The entries in the table are the mean nearest-neighbour distance and density of states at the Fermi level of 8 crystals of four elements, computed with r2SCAN+D3(BJ) in the unnamed plane-wave code.

<table>
<tr><th>crystal</th><th>structure</th><th>mean nearest-neighbour distance (Å)</th><th>DOS at the Fermi level (states/eV per atom)</th></tr>
<tr><td>NbPtSe2S2</td><td>P2/m</td><td>2.467</td><td>0.68</td></tr>
<tr><td>BaSnSO2</td><td>P4/mmm</td><td>2.358</td><td>0.06</td></tr>
<tr><td>GaBiTeSe2</td><td>R3m</td><td>2.782</td><td>0.03</td></tr>
<tr><td>GaInTeSe2</td><td>R3m</td><td>2.714</td><td>0.26</td></tr>
<tr><td>ScGaTeSe2</td><td>R3m</td><td>2.679</td><td>0.19</td></tr>
<tr><td>BaSnSeO2</td><td>P4/mmm</td><td>2.409</td><td>0.12</td></tr>
<tr><td>Zr3TiAl3Ga</td><td>Pm</td><td>2.867</td><td>0.65</td></tr>
<tr><td>BaSnTeO2</td><td>P4/mmm</td><td>2.511</td><td>0.23</td></tr>
</table>

The density of states at the Fermi level ranges from 0.03 states/eV per atom for GaBiTeSe2 to 0.68 states/eV per atom for NbPtSe2S2. If the crystals are sorted by density of states at the Fermi level, their mean nearest-neighbour distance shows no clear pattern. Only one element differs between the members of the series BaSnSO2 0.06 states/eV per atom, BaSnSeO2 0.12 states/eV per atom, BaSnTeO2 0.23 states/eV per atom, moving down a group, and the density of states at the Fermi level increases throughout. The mean density of states at the Fermi level is 0.14 states/eV per atom for the 3 crystals that contain oxygen and 0.36 states/eV per atom for all other crystals in the table.